## Crystals of space group R-3m: calculated elastic constant C33, elastic constant C12 and Young's modulus

The table lists elastic constant C33, elastic constant C12 and Young's modulus for 10 crystals of space group R-3m, all calculated at the rVV10 level with the unnamed code.

```
crystal	C33 (GPa)	C12 (GPa)	Young's modulus (GPa)
GeSb2Te4	45.6	18.33	56.49
CoCl2	34.3	30.66	32.33
ZnCN2	376.4	66.66	86.47
PbAs2Te2Se2	47.2	21.70	59.91
Sn3TeSe8	31.5	27.14	37.92
GeI2	28.5	13.43	22.96
ZnCl2	31.2	32.76	32.00
Sc2SnTe4	49.4	20.59	44.25
Bi2Te2Se	41.6	20.04	49.64
Sb2TeSe2	46.1	24.49	55.73
```

The elastic constant C33 mostly follows the Young's modulus: the higher the one, the higher the other, with some exceptions. GeSb2Te4 and Sc2SnTe4 go against this: GeSb2Te4 has the higher Young's modulus (56.49 GPa against 44.25 GPa), yet its elastic constant C33 is lower, 45.6 GPa against 49.4 GPa. The Young's modulus ranges from 22.96 GPa for GeI2 to 86.47 GPa for ZnCN2.